Crystals of space group Pmm2: bulk modulus, formation energy, Young's modulus and density

Below are 11 crystals of space group Pmm2. Their bulk modulus, formation energy, Young's modulus and density were calculated using PET-OMAD-S as implemented in UPET.

```
crystal,bulk modulus (GPa),formation energy (eV/atom),Young's modulus (GPa),density (g/cm³)
GeSn2Pb5,33.89,0.21,30.9,7.537
AlIn3Sb2P2,54.46,-0.13,61.6,4.969
Zn6Te2SeS3,62.80,-0.62,71.7,5.061
Ag3Hg3Sn2,65.37,0.03,22.2,11.587
Zn3Ag3Sn2,73.94,0.01,37.9,8.631
Ag6SiSb,97.26,0.09,56.4,9.521
Cu6SnSb,107.86,0.02,91.8,9.206
HfTi3Si2Ge2,126.12,-0.54,110.3,6.916
Al3Ir,151.47,-0.45,155.3,7.913
TaNb3BiAsP2,159.08,-0.58,166.9,9.443
Ta2WMoP4,213.29,-0.81,290.9,10.772
```

In most cases a crystal with a higher formation energy has a lower Young's modulus. The tendency does not hold for Al3Ir against Zn6Te2SeS3: the formation energy is higher for Al3Ir (-0.45 eV/atom against -0.62 eV/atom), whereas its Young's modulus is higher (155.3 GPa against 71.7 GPa). The mean formation energy is 0.07 eV/atom for the 4 crystals that contain tin and -0.43 eV/atom for the others. The formation energy ranges from -0.81 eV/atom for Ta2WMoP4 to 0.21 eV/atom for GeSn2Pb5.